# Zinc-doped crystals: computed substitution energy and distance to the site's neighbours

For 8 zinc-doped crystals, the substitution energy and distance to the site's neighbours were calculated with SevenNet-0 using SevenNet, and the results are collected in the following table.

```
crystal,crystal structure,defect,substitution energy (eV),mean distance to neighbours (Å)
Al3B5N8,Cm,"Zn-doped, cell of 32 atoms",3.96,1.91
LiC6,P6/mmm,"Zn-doped, cell of 28 atoms",2.45,2.78
Pt2Si3,P6_3/mmc,"Zn-doped, cell of 30 atoms",1.68,2.67
AlGaIn2N4,P2_1,"Zn-doped, cell of 32 atoms",1.48,2.09
PdPb2,I4/mcm,"Zn-doped, cell of 24 atoms",0.68,3.02
Al2Cu,antifluorite,"Zn-doped, cell of 24 atoms",0.27,2.53
AlGa8Ni6,R-3,"Zn-doped, cell of 30 atoms",0.27,2.49
BaSrPd4As4,C2/m,"Zn-doped, cell of 30 atoms",0.12,2.68
```

Here, substitution energy and distance to the site's neighbours vary without any clear connection between them. Here the defects carry no charge, and their energies are taken with the pure elements as the source and sink of atoms.